The following 17 crystals of three elements were calculated with PBE. The program was Quantum ESPRESSO. The table shows their density and density of states near the Fermi level.

```
crystal                  density (g/cm³)  DOS within 0.2 eV of the Fermi level (states/eV per atom)
CoNiPd (P3m1)                      9.827                                                       1.24
Co2AgRu (P3m1)                    10.083                                                       0.96
NiMoP (P-62m)                      8.318                                                       0.75
V2SiGe (Pmmm)                      6.118                                                       0.73
Mn2NiAu (P4/mmm)                  10.487                                                       0.68
Al2Cu3Ir3 (R-3m)                  12.315                                                       0.66
YVO3 (cubic perovskite)            5.582                                                       0.65
HfMoN2 (P4/nmm)                   11.493                                                       0.63
Zr2SN (P4/mmm)                     6.309                                                       0.55
GaInBi2 (P4/mmm)                   8.900                                                       0.54
ZrRuC (P-62m)                      8.890                                                       0.50
Ta5WN3 (Cm)                       15.716                                                       0.46
Al2CoIr (Heusler)                  9.906                                                       0.40
Li2AlPd (F-43m)                    4.303                                                       0.38
MgCdAg2 (Heusler)                  7.744                                                       0.27
ZrTiGe2 (P-6m2)                    6.183                                                       0.23
Hf2CN (P4/mmm)                    13.091                                                       0.22
```

The density of states near the Fermi level reaches its maximum for CoNiPd and its minimum for Hf2CN. The two values are 1.24 states/eV per atom and 0.22 states/eV per atom. For these crystals, the density and the density of states near the Fermi level appear to be unrelated. In density, V2SiGe and ZrTiGe2 are nearly alike, at 6.118 g/cm³ and 6.183 g/cm³. In density of states near the Fermi level they differ clearly, at 0.73 states/eV per atom and 0.23 states/eV per atom. Consider the 3 crystals that contain nickel. Their mean density of states near the Fermi level is 0.89 states/eV per atom. The remaining crystals average 0.51 states/eV per atom.

PBE usually gives volumes slightly larger than measured. Densities are therefore slightly too low.